Listed below are 18 point defects in crystals that contain tantalum with their distance to the site's neighbours and change in volume per atom, all calculated with PBE in VASP 6.6.1.

| crystal | crystal structure | defect | mean distance to neighbours (Å) | change in volume (%) |
|---|---|---|---|---|
| Ta2NbMo4 | Fmm2 | 12.5% W | 2.966 | 0.110 |
| BaTaO3 | cubic perovskite | Sr-doped, cell of 40 atoms | 2.884 | −0.580 |
| TiTaNbAl9 | Fmm2 | Cd-doped, cell of 36 atoms | 2.879 | 1.153 |
| Ta7Nb | Im-3m | Ti-doped, cell of 32 atoms | 2.872 | −0.242 |
| TiTaAl6 | Cmmm | Nb-doped, cell of 32 atoms | 2.835 | 0.055 |
| TaC | rock salt | Cl-doped, cell of 32 atoms | 2.532 | 3.586 |
| TaWCN | Pmm2 | 12.5% Bi | 2.420 | 2.450 |
| HfTa2Nb4N7 | C2/m | Pb-doped, cell of 42 atoms | 2.415 | 2.962 |
| TaNb4CN4 | P-6m2 | O-doped, cell of 40 atoms | 2.273 | 0.108 |
| TiTa2NbC4 | P2/m | 25% Hf | 2.255 | 1.386 |
| TaMoN | P4/nmm | 25% W | 2.216 | −0.788 |
| YScTa2O8 | P2 | F-doped, cell of 24 atoms | 2.206 | 0.927 |
| TaVC2 | P4/mmm | 25% W | 2.204 | 1.439 |
| Hf2TaNbN4 | P3m1 | W-doped, cell of 32 atoms | 2.202 | −0.362 |
| NaLiTa2O6 | R3 | Mg-doped, cell of 40 atoms | 2.193 | −1.455 |
| Ta2Si3C5 | P3m1 | 20% B | 2.105 | 2.805 |
| K2TaNbO6 | Fm-3m | Ti-doped, cell of 40 atoms | 2.020 | −0.397 |
| Ta2O5 | Pmmn | 10% N | 1.949 | 0.965 |

Cl-doped TaC has the largest change in volume per atom in the table, at 3.586 %, and Mg-doped NaLiTa2O6 the smallest, at −1.455 %. Sorted by change in volume per atom, the crystals fall in no recognizable order of distance to the site's neighbours. For Ta2NbMo4 with 12.5% W and O-doped TaNb4CN4, the change in volume per atom hardly differs (0.110 % against 0.108 %), while the distance to the site's neighbours does (2.966 Å against 2.273 Å).